# Table of minimum optical phonon frequency and longitudinal speed of sound for crystals of space group Pm that contain antimony

Data: minimum optical phonon frequency and longitudinal speed of sound of 8 crystals of space group Pm that contain antimony, each value calculated in UPET 0.3.1 with PET-OMAD-S.

\begin{tabular}{lrr}
\hline
crystal & min. optical phonon at Γ (cm⁻¹) & longitudinal speed of sound (km/s) \\
\hline
TaSbO5 & 61 & 6.4 \\
Al4SbAs2P & 54 & 5.5 \\
Al3SbAs3P & 56 & 4.6 \\
Al3GaSb4 & 42 & 4.3 \\
Ga3In5Sb5P3 & 24 & 3.9 \\
AlSb3As3P & 48 & 3.8 \\
AlGa4In3Sb8 & 25 & 3.7 \\
In3Ag3SnSb & 42 & 3.0 \\
\hline
\end{tabular}

- In the table, TaSbO5 has the highest longitudinal speed of sound, at 6.4 km/s, and In3Ag3SnSb has the lowest longitudinal speed of sound, at 3.0 km/s.
- In most cases, a crystal whose minimum optical phonon frequency is higher also has a higher longitudinal speed of sound.
- Compare In3Ag3SnSb with Ga3In5Sb5P3: the minimum optical phonon frequency is 42 cm⁻¹ and 24 cm⁻¹, so In3Ag3SnSb has the higher minimum optical phonon frequency. The longitudinal speed of sound of In3Ag3SnSb (3.0 km/s) is nevertheless lower than that of Ga3In5Sb5P3 (3.9 km/s).
- Averaged over the 3 crystals that contain indium, the longitudinal speed of sound is 3.5 km/s. Averaged over the others, it is 4.9 km/s.